We consider 13 crystals of three elements. Their density and Poisson's ratio were calculated at the r2SCAN level with the unnamed plane-wave code and are listed in the table. The mean atomic mass in the table is not a result of the calculations but follows directly from the formula.

```
crystal          structure  density (g/cm³)  Poisson's ratio  mean atomic mass (u)
Sn2AsP              P4/mmm             6.30           0.2862                    86
Ga2SbP              Pmc2_1             5.01           0.2341                    73
TiTa3Ru2            P4/mmm            13.58           0.3456                   132
HgCdTe2                 Cm             6.67           0.3460                   142
Ta5Mo3N8              Amm2            13.03           0.2718                    82
Hf3TiO8               Immm             8.19           0.2933                    59
ZrTiAg              P4/nmm             7.15           0.3333                    82
TiAlIr2             P4/mmm            13.36           0.2914                   115
Fe2Si3Ge              I4mm             5.88           0.2103                    45
TiAlRu2            Heusler             8.30           0.3058                    69
Al2HgTe4             P-42m             5.52           0.2829                   109
AlIn2N3               Immm             7.35           0.2486                    50
NaMgF3    cubic perovskite             2.95           0.2465                    21
```

Among these crystals, HgCdTe2 has the highest Poisson's ratio, 0.3460, and Fe2Si3Ge the lowest, 0.2103. Crystals with a higher Poisson's ratio tend to have a higher mean atomic mass as well, although the trend is not strict. An example that departs from the trend is TiAlRu2. Its Poisson's ratio of 0.3058 lies above the 0.2829 of Al2HgTe4, yet its mean atomic mass is lower: 69 u against 109 u. The tendency likewise fails for Hf3TiO8 and Ta5Mo3N8. At 0.2933, the Poisson's ratio of Hf3TiO8 is higher than the 0.2718 of Ta5Mo3N8, while its mean atomic mass, at 59 u, is lower than that of Ta5Mo3N8 (82 u). A mean Poisson's ratio of 0.3139 is found for the 5 crystals that contain titanium, compared with 0.2658 for the rest.